# Calculated density and formation energy across crystals of space group Cmcm that contain nitrogen

We computed density and formation energy with rVV10 in the unnamed plane-wave code for 6 crystals of space group Cmcm that contain nitrogen, and the table gives the results.

```
crystal  density (g/cm³)  formation energy (eV/atom)
AuC2N3             5.133                       0.340
LiC2N3             1.804                      -0.192
AgC2N3             3.403                       0.320
CuC2N3             2.673                       0.241
B3PN2              2.199                      -0.638
B3P2N              2.159                      -0.336
```

Looking at the density, AuC2N3 sits at the top with 5.133 g/cm³, while LiC2N3 is at the bottom with 1.804 g/cm³. The formation energy and the density move in the same direction for most of these crystals, with a higher formation energy generally meaning a higher density. Look at LiC2N3 and B3PN2 to see that the rule is not strict: LiC2N3 has a higher formation energy (-0.192 eV/atom against -0.638 eV/atom), but a lower density (1.804 g/cm³ against 2.199 g/cm³). In the series CuC2N3 2.673 g/cm³, AgC2N3 3.403 g/cm³, AuC2N3 5.133 g/cm³, only one element changes, moving down its group, and the density rises at every step.